Crystals of space group R-3m that contain sulfur: formation energy, net spin moment per atom and band gap

Each row gives formation energy, net spin moment per atom and band gap for one of 6 crystals of space group R-3m that contain sulfur. The numbers were calculated with PBE, using the unnamed code.

| crystal | formation energy (eV/atom) | net moment per atom (μB) | band gap (eV) |
|---|---|---|---|
| Zn2Cr3AlS8 | -0.84 | 0.64 | 0.42 |
| CrAl3Cd2S8 | -0.91 | 0.21 | 1.45 |
| CaNi4S8 | -0.48 | 0.13 | 0.00 |
| Zn2CrAl3S8 | -0.97 | 0.21 | 1.40 |
| MoSn3S8 | -0.37 | 0.16 | 0.00 |
| Cr3AlCd2S8 | -0.79 | 0.64 | 0.77 |

Where the formation energy is higher, the band gap is usually smaller. Compare CrAl3Cd2S8 (formation energy -0.91 eV/atom, band gap 1.45 eV) with Zn2CrAl3S8 (formation energy -0.97 eV/atom, band gap 1.40 eV). Here the crystal with the higher formation energy has the larger band gap.